Table: density and formation energy of crystals of three elements

Calculations with OFR2 in VASP gave the density and formation energy listed here. The table holds 7 crystals of three elements. The mean atomic mass does not depend on the method. It follows from the formula.

| crystal | structure | density (g/cm³) | mean atomic mass (u) | formation energy (eV/atom) |
|---|---|---|---|---|
| Hf2NbN | Cmmm | 11.95 | 116.0 | -0.899 |
| ZrHf2N | Cmmm | 11.08 | 115.6 | -1.079 |
| NbCrMo | Imma | 8.77 | 80.3 | 0.080 |
| BaMgGa3 | I-4m2 | 5.39 | 74.2 | -0.439 |
| Mo2AsC | Pmm2 | 8.77 | 69.7 | -0.043 |
| V2CrFe | Heusler | 7.50 | 52.4 | -0.175 |
| HfSiO4 | I4_1/amd | 7.01 | 45.1 | -3.271 |

The density ranges from 5.39 g/cm³ for BaMgGa3 to 11.95 g/cm³ for Hf2NbN. Compare mean atomic mass and density. In most cases, the crystal with the higher mean atomic mass also has the higher density. Compare BaMgGa3 with V2CrFe. BaMgGa3 has the higher mean atomic mass: 74.2 u against 52.4 u. Its density is lower, though: 5.39 g/cm³ against 7.50 g/cm³. Why is BaMgGa3 less dense than V2CrFe? Its atoms are heavier, but they take up more room: 22.86 Å³ per atom, against 11.61 Å³. Density is mean atomic mass divided by volume per atom. The larger volume more than makes up for the higher mass. The mean density is 10.01 g/cm³ for the 3 crystals that contain hafnium, and 7.61 g/cm³ for the others.